# Band gap, density and volume per atom for crystals that contain sulfur

For 11 crystals that contain sulfur I ran revPBE+D3(BJ) calculations in GPAW. The table gives the resulting band gap, density and volume per atom. The mean atomic mass column comes straight from the formula.

| crystal | structure | band gap (eV) | density (g/cm³) | volume per atom (Å³) | mean atomic mass (u) |
|---|---|---|---|---|---|
| MgS | rock salt | 3.033 | 2.8 | 16.7 | 28 |
| Al4Se3S | P3m1 | 1.132 | 3.4 | 23.0 | 47 |
| ZnS | zinc blende | 2.338 | 4.2 | 19.2 | 49 |
| SnS2 | CdI2 type | 1.131 | 4.7 | 21.6 | 61 |
| KLuS2 | R-3m | 2.307 | 4.8 | 24.0 | 70 |
| In4SeS3 | P3m1 | 0.752 | 5.0 | 26.4 | 79 |
| Cd4SeS3 | P-43m | 1.102 | 5.1 | 25.5 | 78 |
| RbLuS2 | R-3m | 2.302 | 5.3 | 25.5 | 81 |
| CsLuS2 | R-3m | 2.098 | 5.7 | 27.2 | 93 |
| CdHgS2 | P-4m2 | 0.459 | 6.2 | 25.3 | 94 |
| BiSBr | Pnma | 1.906 | 6.8 | 26.0 | 107 |

The volume per atom ranges from 16.7 Å³ for MgS to 27.2 Å³ for CsLuS2. The volume per atom and the mean atomic mass tend to rise together in this table. In4SeS3 and CdHgS2 go against this. In4SeS3 has the larger volume per atom (26.4 Å³ against 25.3 Å³), yet its mean atomic mass is lower: 79 u against 94 u. The volume per atom increases steadily along KLuS2 24.0 Å³, RbLuS2 25.5 Å³, CsLuS2 27.2 Å³, where only one element changes, down its group.